### Summary of defect formation energy and maximum shift of a host atom across point defects in crystals that contain aluminium

Calculated defect formation energy and maximum shift of a host atom for 9 point defects in crystals that contain aluminium are tabulated here. Method: PBE, program: unnamed code.

| crystal | crystal structure | defect | defect formation energy (eV) | max. shift of a host atom (Å) |
|---|---|---|---|---|
| AlInBiAs | Pm | As interstitial, cell of 33 atoms | 1.110 | 1.25 |
| Al5GaN6 | Cm | Ga interstitial, cell of 37 atoms | 9.508 | 0.82 |
| Al3BN4 | Cmc2_1 | B vacancy, cell of 31 atoms | 7.311 | 0.38 |
| Li3Al2Pd3 | Pmm2 | Al vacancy (site 1 of 2), cell of 31 atoms | 1.307 | 0.27 |
| Al2PN | P3m1 | P-on-Al antisite (4-fold site), cell of 36 atoms | 2.479 | 0.25 |
| AlP | zinc blende | P vacancy, cell of 53 atoms | 3.014 | 0.14 |
| YAlO3 | R32 | O vacancy (next to 2 Al and 2 Y), cell of 39 atoms | 6.386 | 0.13 |
| AlFe2Co | P4/mmm | Co vacancy, cell of 31 atoms | 1.564 | 0.09 |
| Y2ScAlN4 | R3m | N vacancy (site 1 of 8), cell of 47 atoms | 3.257 | 0.07 |

Of all entries, the Ga interstitial in Al5GaN6 has the highest defect formation energy at 9.508 eV, while the As interstitial in AlInBiAs has the lowest at 1.110 eV. Across these entries the defect formation energy and the maximum shift of a host atom vary without a clear pattern between them. Averaged over the 4 crystals that contain nitrogen, the defect formation energy is 5.639 eV, against 2.676 eV for the remaining ones. Defect energies are for neutral defects, with atoms exchanged with the pure elements.